# Maximum zone-centre phonon frequency without LO shift and mean nearest-neighbour distance of crystals of space group P3_121

Here we consider 6 crystals of space group P3_121 and report their maximum zone-centre phonon frequency without LO shift and mean nearest-neighbour distance, which were calculated at the PBE level with Quantum ESPRESSO. The mean atomic mass simply reflects the formula of each crystal and is not a calculated result.

| crystal | max. phonon at Γ, no LO shift (cm⁻¹) | mean nearest-neighbour distance (Å) | mean atomic mass (u) |
|---|---|---|---|
| SnO2 | 759 | 1.9691 | 50.2 |
| BeF2 | 848 | 1.5640 | 15.7 |
| Te | 134 | 2.9016 | 127.6 |
| TiO2 | 955 | 1.8204 | 26.6 |
| GeO2 | 887 | 1.7669 | 34.9 |
| SiO2 | 1133 | 1.6263 | 20.0 |

A larger mean nearest-neighbour distance generally goes along with a higher mean atomic mass in this set. An example of an exception is provided by TiO2 and GeO2. The mean nearest-neighbour distance is larger for TiO2 (1.8204 Å) than for GeO2 (1.7669 Å), but the mean atomic mass is lower for TiO2, at 26.6 u against 34.9 u. Of all entries, Te shows the largest mean nearest-neighbour distance and BeF2 the smallest.